Given below: band gap, surface energy, ionisation energy and electron affinity of 10 films with (010) faces. All values were calculated with PBE, using GPAW.

```
crystal          crystal structure    film  band gap (eV)  surface energy (J/m²)  ionisation energy (eV)  electron affinity (eV)
K2SiPbTe4(010)                C2/m   6.3 Å           0.16                  0.113                    3.52                   3.352
P2Te3(010)                    Pnma   5.8 Å           0.32                  0.209                    4.78                   4.468
Al3SbAs2(010)                 Imm2  18.8 Å           0.61                  0.703                    4.85                   4.241
Al4As3P(010)                    Cm  10.0 Å           0.86                  0.746                    5.41                   4.548
CuAgGeSe3(010)                  Cm   4.1 Å           0.92                  0.192                    4.99                   4.064
ZnCdHgTe3(010)                Imm2  11.4 Å           0.94                  0.185                    5.09                   4.156
Ga5SbAs4(010)                   Cm   4.1 Å           1.37                  0.408                    5.15                   3.784
Sc3In2N5(010)                 Immm   4.6 Å           1.42                  0.921                    3.98                   2.563
MgZn2CdTe4(010)                 Cm   4.5 Å           2.31                  0.193                    5.54                   3.229
BaCa2F6(010)                  Immm  11.7 Å           5.19                  0.788                    7.07                   1.884
```

Band gap and ionisation energy mostly rise together: a larger band gap usually means a higher ionisation energy. This does not hold for Sc3In2N5(010) and Al4As3P(010). The band gap of Sc3In2N5(010), 1.42 eV, exceeds the 0.86 eV of Al4As3P(010), but the ionisation energy of Sc3In2N5(010) is lower: 3.98 eV against 5.41 eV. Range of the ionisation energy: from 3.52 eV for K2SiPbTe4(010) to 7.07 eV for BaCa2F6(010).